Band gap and surface energy for films with (10-10) faces that contain cadmium

I computed band gap and surface energy for 8 films with (10-10) faces that contain cadmium with PBE, using Quantum ESPRESSO. The results are in the table.

| crystal | crystal structure | film | band gap (eV) | surface energy (J/m²) |
|---|---|---|---|---|
| CsCdBr3(10-10) | P6_3/mmc | 6.8 Å | 3.193 | 0.07 |
| CdTe(10-10) | wurtzite | 4.0 Å | 1.687 | 0.16 |
| Cd6Te5Se(10-10) | P31m | 13.9 Å | 1.207 | 0.17 |
| Mg3Cd3Te2SeS3(10-10) | P31m | 19.5 Å | 1.491 | 0.24 |
| CdSn2Te3(10-10) | P-3m1 | 7.8 Å | 0.533 | 0.25 |
| InCd3(10-10) | R-3m | 5.8 Å | 0.000 | 0.35 |
| CdZnS2(10-10) | P6_3mc | 6.9 Å | 1.476 | 0.37 |
| CdS(10-10) | P6_3mc | 10.9 Å | 1.166 | 0.40 |

A larger band gap tends to go with a lower surface energy, though not in every case. CdZnS2(10-10) and CdSn2Te3(10-10) go against this. CdZnS2(10-10) has the larger band gap (1.476 eV against 0.533 eV), yet its surface energy is higher: 0.37 J/m² against 0.25 J/m². The band gap ranges from 0.000 eV for InCd3(10-10) to 3.193 eV for CsCdBr3(10-10).